**Selected crystals of space group P3m1: calculated Young's modulus and elastic constant C11**

For each of 13 crystals of space group P3m1, the table gives the Young's modulus and elastic constant C11 as calculated with PBE in the unnamed code.

| crystal | Young's modulus (GPa) | C11 (GPa) |
|---|---|---|
| TaW2MoN4 | 543.8 | 629 |
| GePbC2 | 206.5 | 237 |
| NiPtSi | 156.1 | 285 |
| Si5C | 154.0 | 163 |
| AlRh | 153.5 | 240 |
| GaBSbAs | 107.3 | 122 |
| ZrSiC2 | 90.4 | 270 |
| AlGaIn2Sb4 | 57.4 | 73 |
| In4SbAs3 | 55.2 | 73 |
| In3Sb2As | 51.0 | 69 |
| Mg3ZnHg2S6 | 50.1 | 80 |
| Cd3HgSeS3 | 44.0 | 74 |
| Cd6TeSe5 | 37.5 | 62 |

The table shows a broad positive relation between Young's modulus and elastic constant C11: a higher Young's modulus usually accompanies a higher elastic constant C11. A deviation: Si5C has Young's modulus 154.0 GPa and elastic constant C11 163 GPa, while ZrSiC2 has Young's modulus 90.4 GPa and elastic constant C11 270 GPa. Although the Young's modulus of Si5C is higher, its elastic constant C11 is lower.